Here we compare electronic permittivity, elastic constant C13 and transverse speed of sound for 11 crystals of space group R-3m that contain oxygen. The values come from calculations with PBEsol, run in VASP.

| crystal | electronic relative permittivity | C13 (GPa) | transverse speed of sound (km/s) |
|---|---|---|---|
| ScAuO2 | 7.6 | 119 | 2.3 |
| K2SrC2O6 | 2.5 | 29 | 2.6 |
| RbYO2 | 3.8 | 36 | 3.2 |
| NaScO2 | 3.9 | 40 | 4.6 |
| Mg2Pt3O8 | 5.9 | 86 | 2.3 |
| LaOF | 3.7 | 83 | 2.9 |
| MgZnO2 | 4.0 | 99 | 4.0 |
| LiRhO2 | 7.4 | 77 | 2.8 |
| LiAlO2 | 3.1 | 32 | 5.7 |
| LiGaO2 | 3.7 | 42 | 4.0 |
| CuScO2 | 6.1 | 109 | 3.2 |

Electronic permittivity and elastic constant C13 tend to move together. Where the electronic permittivity is higher, the elastic constant C13 is mostly higher. One exception is LiRhO2 compared with MgZnO2. The electronic permittivity of LiRhO2 is higher (7.4 against 4.0). Its elastic constant C13, 77 GPa, is still lower than the 99 GPa of MgZnO2. Group the crystals by whether they contain scandium. There are 3 that do, with a mean electronic permittivity of 5.9. The others have a mean of 4.3. The highest electronic permittivity belongs to ScAuO2 (7.6). The lowest electronic permittivity belongs to K2SrC2O6 (2.5).